### Indium-doped crystals that contain phosphorus: substitution energy, distance to the site's neighbours and change in volume per atom

This table covers 10 indium-doped crystals that contain phosphorus. The columns give substitution energy, distance to the site's neighbours and change in volume per atom, calculated with PBE in VASP.

| crystal | crystal structure | defect | substitution energy (eV) | mean distance to neighbours (Å) | change in volume (%) |
|---|---|---|---|---|---|
| Ga2BP3 | Pm | In-doped, cell of 24 atoms | 1.174 | 2.4484 | 2.442 |
| KZnP | P6_3/mmc | In-doped, −1% biaxial strain in the (0001) plane, cell of 24 atoms | 1.442 | 2.4725 | 1.778 |
| Al3GaPN3 | P3m1 | In-doped, cell of 32 atoms | 2.526 | 2.1718 | 1.745 |
| AlGa3AsP3 | Amm2 | In-doped, cell of 32 atoms | 0.932 | 2.5554 | 1.554 |
| GaAlP2 | P-4m2 | In-doped, cell of 32 atoms | 0.928 | 2.5332 | 1.500 |
| Al4AsP3 | R3m | In-doped, cell of 32 atoms | 0.873 | 2.5357 | 1.451 |
| Al3GaAs3P | R3m | In-doped, cell of 32 atoms | 0.281 | 2.5778 | 1.414 |
| Mg2CdAsP | P3m1 | In-doped, cell of 30 atoms | 0.553 | 2.6918 | 1.124 |
| Zn2HgSn3P6 | P-4m2 | In-doped, cell of 24 atoms | 0.346 | 2.5664 | −0.144 |
| CdSnP2 | R3m | In-doped, cell of 28 atoms | −0.246 | 2.6285 | −0.482 |

Sorted by substitution energy, the crystals show a mostly rising change in volume per atom. A crystal with a higher substitution energy usually has a larger change in volume per atom. In-doped Al3GaPN3 and In-doped Ga2BP3 break the trend. The substitution energy is higher for In-doped Al3GaPN3 (2.526 eV) than for In-doped Ga2BP3 (1.174 eV). The change in volume per atom is smaller for In-doped Al3GaPN3 (1.745 %) than for In-doped Ga2BP3 (2.442 %). In-doped Ga2BP3 has the largest change in volume per atom in the table, 2.442 %. The smallest change in volume per atom belongs to In-doped CdSnP2, with −0.482 %. Of the crystals in the table, 5 contain gallium. Mean change in volume per atom of this group: 1.731 %. Mean change in volume per atom of the others: 0.745 %.

Conditions: neutral defects, with atoms exchanged with the pure elements.